Computed effective electron mass, band gap and effective hole mass for crystals of three elements

The following table summarizes the effective electron mass, band gap and effective hole mass of 7 crystals of three elements, as calculated with PySCF at the LDA level. All calculations were performed on geometries previously relaxed with r2SCAN.

<table>
<tr><th>crystal</th><th>structure</th><th>electron mass (mₑ)</th><th>band gap (eV)</th><th>hole mass (mₑ)</th></tr>
<tr><td>HfSiO4</td><td>P-42_1m</td><td>1.30</td><td>3.047</td><td>2.129</td></tr>
<tr><td>TiPdGe</td><td>half-Heusler</td><td>1.17</td><td>0.712</td><td>0.841</td></tr>
<tr><td>TaIrGe</td><td>half-Heusler</td><td>0.27</td><td>0.950</td><td>0.605</td></tr>
<tr><td>SrCa2S3</td><td>P-3m1</td><td>0.39</td><td>2.374</td><td>0.466</td></tr>
<tr><td>KSnP</td><td>P6_3mc</td><td>0.13</td><td>0.707</td><td>0.359</td></tr>
<tr><td>NbInPt</td><td>half-Heusler</td><td>0.13</td><td>0.559</td><td>0.189</td></tr>
<tr><td>KPbBr3</td><td>cubic perovskite</td><td>0.18</td><td>1.379</td><td>0.131</td></tr>
</table>

A larger effective electron mass is generally accompanied by a larger band gap, although the trend is not strict. A deviation is observed for TiPdGe compared with KPbBr3. Its effective electron mass is larger (1.17 mₑ against 0.18 mₑ), but its band gap (0.712 eV) is smaller than that of KPbBr3 (1.379 eV).